### Crystals of space group Pm that contain nitrogen and their calculated minimum direct gap and effective electron mass

The table lists the minimum direct gap and effective electron mass of 13 crystals of space group Pm that contain nitrogen. All values were calculated with PBE in GPAW 26.7.0. Before these calculations, all structures had been relaxed with PBEsol.

```
crystal     minimum direct gap (eV)  electron mass (mₑ)
HfSi5N8                       3.089                0.94
ZrSi5N8                       2.760                1.14
AlGa2BN4                      2.602                0.36
ZrZnAl2N4                     2.517                0.35
ZnAl2SiN4                     2.466                0.31
Si2Ge3SnN8                    2.232                0.31
YAlGa2N4                      1.890                0.19
Si3Ge2PbN8                    1.492                0.45
MgScGaSnN4                    1.302                0.23
Y6ZnSiN8                      1.291                0.40
YAlIn2N4                      1.023                0.15
YMgGaSnN4                     0.960                0.18
ZnAl2SnN4                     0.822                0.17
```

HfSi5N8 shows the largest minimum direct gap in the table, with 3.089 eV. ZnAl2SnN4 lies at the other end, with 0.822 eV. In most cases, a larger minimum direct gap goes with a larger effective electron mass. ZnAl2SiN4 runs against this tendency when compared with Y6ZnSiN8. Its minimum direct gap is larger, with 2.466 eV as opposed to 1.291 eV. Its effective electron mass, however, is smaller, with 0.31 mₑ as opposed to 0.40 mₑ.